### Crystals of three elements: longitudinal speed of sound, transverse speed of sound and Poisson's ratio

Below are 9 crystals of three elements. Their longitudinal speed of sound, transverse speed of sound and Poisson's ratio were calculated with PBE+U. The program was SIESTA.

```
crystal         structure  longitudinal speed of sound (km/s)  transverse speed of sound (km/s)  Poisson's ratio
CsMgF3   cubic perovskite                                 5.0                             2.872            0.253
ZrNiF6              Fm-3m                                 6.5                             3.303            0.328
TiSiO4              F-43m                                 8.8                             3.653            0.395
HfNF         half-Heusler                                 6.0                             3.054            0.327
CdCO3                R-3c                                 5.5                             2.672            0.346
CsMnF3   cubic perovskite                                 4.8                             2.635            0.287
CsCaF3   cubic perovskite                                 4.7                             2.583            0.280
ZrZnF6              Fm-3m                                 6.2                             3.028            0.345
MnCO3                R-3c                                 6.7                             3.507            0.311
```

As a rule, a higher transverse speed of sound goes with a higher longitudinal speed of sound in this table. An exception is CsMgF3. Its transverse speed of sound of 2.872 km/s is higher than the 2.672 km/s of CdCO3. Its longitudinal speed of sound of 5.0 km/s is lower than the 5.5 km/s of CdCO3. Group the crystals by whether they contain caesium. There are 3 that do, with a mean longitudinal speed of sound of 4.8 km/s. The others have a mean longitudinal speed of sound of 6.6 km/s.